### Data set: crystals of three elements and their band gaps

The band gaps of 21 crystals of three elements are given below. These values come from calculations with G0W0@PBE in VASP. The geometries used here come from an earlier relaxation with LDA. One column is not a calculated result. The mean atomic mass follows from the formula of each crystal.

| crystal | structure | band gap (eV) | mean atomic mass (u) |
|---|---|---|---|
| MgZnO2 | R-3m | 4.86 | 30 |
| ScAlN2 | Pmmn | 1.97 | 25 |
| Ca5ZnO6 | P-3m1 | 5.31 | 30 |
| In3AsP2 | Imm2 | 0.97 | 80 |
| YAl3O6 | R3 | 7.49 | 27 |
| ZnCdTe2 | P-4m2 | 1.91 | 108 |
| SrSnO3 | cubic perovskite | 3.58 | 51 |
| H4NF | P6_3mc | 9.68 | 6 |
| BaZrO3 | cubic perovskite | 4.75 | 55 |
| In3AsP2 | I-4m2 | 0.95 | 80 |
| Sc5GaN6 | P-62m | 1.78 | 32 |
| TiPtSi | half-Heusler | 1.34 | 90 |
| Si3GeO8 | C2/m | 6.94 | 24 |
| HfTiO4 | P2_1/c | 3.84 | 48 |
| GaTlF4 | I-4m2 | 6.28 | 58 |
| K2SeO | P6_3mc | 3.05 | 43 |
| LiAlTe2 | R-3m | 0.76 | 72 |
| CuScO2 | P6_3/mmc | 3.45 | 35 |
| GaAlP2 | P-4m2 | 2.19 | 40 |
| Al2InP3 | I-4m2 | 2.22 | 44 |
| Ga4AsP3 | Amm2 | 1.87 | 56 |

Next we compare the band gap with the mean atomic mass. Crystals with a larger band gap mostly have a lower mean atomic mass. GaTlF4 and ScAlN2 run against this tendency. Although GaTlF4 has the larger band gap (6.28 eV, compared with 1.97 eV for ScAlN2), its mean atomic mass of 58 u is higher than the 25 u of ScAlN2. Consider only the 3 crystals that contain arsenic. Their mean band gap comes to 1.26 eV. The remaining crystals give a mean of 3.97 eV.